For 9 crystals that contain barium, the table gives the elastic constant C11 and maximum zone-centre phonon frequency without LO shift as calculated with PBEsol in CP2K. These calculations leave open whether all the crystals can be made, since some of them are known only from theory.

```
crystal            structure  C11 (GPa)  max. phonon at Γ, no LO shift (cm⁻¹)
BaSiO3      cubic perovskite      281.5                                   526
Ba2ZrSnO6             P4/mmm      274.5                                   741
BaPd2GeP                P4mm      143.6                                   257
BaPd2SbP                P4mm      129.9                                   282
Ba2CuTeSe6              I4/m       92.3                                   223
BaCdF4                  R-3m       86.7                                   333
BaHgF4                  R-3m       80.2                                   325
Ba3GaO                 Pm-3m       64.4                                   207
Ba3InO                 Pm-3m       59.4                                   192
```

- A higher maximum zone-centre phonon frequency without LO shift largely goes together with a higher elastic constant C11, though not for every pair of crystals.
- BaCdF4 departs from this trend: its maximum zone-centre phonon frequency without LO shift is higher than that of BaPd2GeP (333 cm⁻¹ against 257 cm⁻¹), yet its elastic constant C11 is lower (86.7 GPa against 143.6 GPa).
- Of all crystals listed, BaSiO3 shows the highest elastic constant C11, at 281.5 GPa, while Ba3InO shows the lowest, at 59.4 GPa.